**Calculated mean nearest-neighbour distance, formation energy and maximum zone-centre phonon frequency without LO shift for crystals of space group Cmmm**

PBEsol calculations in the unnamed code supplied the mean nearest-neighbour distance, formation energy and maximum zone-centre phonon frequency without LO shift of the 10 crystals of space group Cmmm in the following table.

```
crystal      mean nearest-neighbour distance (Å)  formation energy (eV/atom)  max. phonon at Γ, no LO shift (cm⁻¹)
Al3Cu5                                      2.52                     −0.2009                                360.66
CoMoSi4                                     2.52                     −0.2830                                422.62
Li2CdCo6Si3                                 2.37                     −0.2867                                453.02
Ta2Se5                                      2.49                     −0.3642                                251.88
Na3ScAs2                                    2.76                     −0.4192                                243.56
Ti2SiGe                                     2.59                     −0.5793                                364.35
Ta2S5                                       2.37                     −0.6698                                417.83
ZrHfN                                       2.23                     −1.3606                                566.95
WSiO4                                       1.81                     −2.3043                                885.41
Ta2O5                                       1.93                     −2.8771                                848.56
```

WSiO4 shows the highest maximum zone-centre phonon frequency without LO shift in the table (885.41 cm⁻¹), Na3ScAs2 the lowest (243.56 cm⁻¹). The maximum zone-centre phonon frequency without LO shift and the mean nearest-neighbour distance broadly run against each other: crystals whose maximum zone-centre phonon frequency without LO shift is higher mostly have a smaller mean nearest-neighbour distance. The tendency fails for Ti2SiGe relative to Ta2Se5: the maximum zone-centre phonon frequency without LO shift is higher for Ti2SiGe (364.35 cm⁻¹, as against 251.88 cm⁻¹), whereas the mean nearest-neighbour distance is larger (2.59 Å, as against 2.49 Å).